We used Quantum ESPRESSO 7.5 with AM05 to calculate the electron affinity, band gap and ionisation energy of 8 single layers. The table shows the values. The structures used here had been relaxed with PBEsol.

| crystal | electron affinity (eV) | band gap (eV) | ionisation energy (eV) |
|---|---|---|---|
| Zr3Cl4F2 | 2.86 | 1.1 | 3.980 |
| Sc2Sb2Te3S3 | 4.17 | 0.8 | 5.008 |
| PtSnSe4 | 4.52 | 0.8 | 5.349 |
| SnSe2 | 5.17 | 0.8 | 5.947 |
| BiSb3Te6 | 4.19 | 0.8 | 4.953 |
| BiSb3Se6 | 4.84 | 0.6 | 5.409 |
| ZrSe2 | 5.14 | 0.4 | 5.504 |
| HfSnS4 | 6.18 | 0.3 | 6.460 |

There is a tendency for the electron affinity to increase with the ionisation energy. Compare Sc2Sb2Te3S3 and BiSb3Te6. The ionisation energy is 5.008 eV for Sc2Sb2Te3S3 and 4.953 eV for BiSb3Te6. The electron affinity of Sc2Sb2Te3S3, 4.17 eV, is nevertheless smaller than that of BiSb3Te6, 4.19 eV. HfSnS4 has the highest ionisation energy, at 6.460 eV, and Zr3Cl4F2 the lowest, at 3.980 eV. For the 3 crystals that contain tin, the mean ionisation energy is 5.919 eV, against 4.971 eV for the rest.